Calculations with optB88-vdW in VASP were carried out for 11 crystals of the CsCl type, and the resulting Debye temperature and volume per atom are collected in the table.

\begin{tabular}{lrr}
\hline
crystal & elastic Debye temperature (K) & volume per atom (Å³) \\
\hline
MgAu & 222 & 17.821 \\
AlCo & 608 & 11.500 \\
AlRh & 460 & 13.510 \\
NbMo & 384 & 16.788 \\
MgAg & 274 & 18.167 \\
FeRh & 384 & 13.500 \\
ScCu & 353 & 17.016 \\
TaMo & 321 & 16.825 \\
ScCd & 281 & 21.779 \\
AlNi & 492 & 12.038 \\
MnRh & 404 & 13.828 \\
\hline
\end{tabular}

The largest volume per atom in the table is found for ScCd (21.779 Å³), and the smallest volume per atom for AlCo (11.500 Å³). Volume per atom and Debye temperature run roughly against each other: the crystals with a larger volume per atom mostly have a lower Debye temperature. An exception is found for ScCd and MgAu: ScCd has the larger volume per atom of the two (21.779 Å³ against 17.821 Å³), yet its Debye temperature is higher (281 K against 222 K). Averaged over the 3 crystals that contain aluminium, the volume per atom comes to 12.349 Å³, while the other crystals give a mean of 16.965 Å³.